Using r2SCAN (shifted to the G0W0@HSE06 gap) in VASP, I worked out the onset of strong absorption and median optical transition energy for 7 crystals that contain oxygen, and these calculated values make up the table below. It should be said that the mean atomic mass is taken from the formula and is not an output of the calculations. The calculations say nothing about whether all these crystals can be made, and a number of them exist only on paper.

| crystal | structure | mean atomic mass (u) | onset of absorption above 10 per μm (eV) | median optical transition energy (eV) |
|---|---|---|---|---|
| SiGeO4 | I-4 | 27.5 | 9.755 | 16.3 |
| TiGeO4 | I-4 | 30.7 | 8.432 | 12.2 |
| Sr2ZrSnO6 | P4/mmm | 48.1 | 6.651 | 11.3 |
| Ba2BiSbO6 | R-3 | 70.1 | 4.533 | 9.3 |
| Ba2TaBiO6 | C2/m | 76.1 | 4.514 | 8.4 |
| Ti2SnPbO6 | I4mm | 51.8 | 3.935 | 7.8 |
| ZrSnPb2O6 | P4/mmm | 72.0 | 4.527 | 7.3 |

The data suggest that the onset of strong absorption tends to increase with the median optical transition energy, even if not every crystal follows this. Ba2TaBiO6 and ZrSnPb2O6 are a case where the tendency fails, since Ba2TaBiO6 has the higher median optical transition energy (8.4 eV compared with 7.3 eV) but an onset of strong absorption that is lower (4.514 eV compared with 4.527 eV). Of the crystals in the table, SiGeO4 has the highest onset of strong absorption (9.755 eV) and Ti2SnPbO6 has the lowest onset of strong absorption (3.935 eV).